Crystals that contain sodium: calculated elastic constant C13, band gap, elastic constant C44 and elastic constant C12

The table below lists the elastic constant C13, band gap, elastic constant C44 and elastic constant C12 of 9 crystals that contain sodium, all of which were calculated with PBE in the unnamed plane-wave code.

| crystal | structure | C13 (GPa) | band gap (eV) | C44 (GPa) | C12 (GPa) |
|---|---|---|---|---|---|
| NaLaTi2O6 | P4/mmm | 121 | 1.967 | 82 | 89 |
| NaLiTa2O6 | R32 | 90 | 2.997 | 80 | 51 |
| NaLiTaNbO6 | R3 | 59 | 3.290 | 43 | 51 |
| NaLi3Nb2Sb2O12 | R3 | 82 | 2.586 | 104 | 49 |
| Na2Te | P6_3/mmc | 11 | 0.961 | 10 | 31 |
| Na4Mg2CS2 | P4/mmm | 13 | 0.000 | 15 | 27 |
| Na4Ca2CS2 | P4/mmm | 18 | 0.000 | 16 | 25 |
| NaSc2HgTe4 | P4/mmm | 26 | 0.000 | 15 | 24 |
| Na2Zn | I4/mcm | 7 | 0.000 | 9 | 15 |

Looking across the table, the band gap and the elastic constant C12 mostly move together, so that a larger band gap usually comes with a higher elastic constant C12. The comparison between NaLiTa2O6 and NaLaTi2O6 runs the other way. Although the band gap of NaLiTa2O6 is larger, at 2.997 eV against 1.967 eV, its elastic constant C12 is lower, at 51 GPa against 89 GPa. The 4 crystals that contain oxygen have a mean band gap of 2.710 eV, against 0.192 eV for the remaining ones. Not all of the crystals considered here are necessarily accessible in practice, as calculations of this kind cannot show that, and some exist only on paper.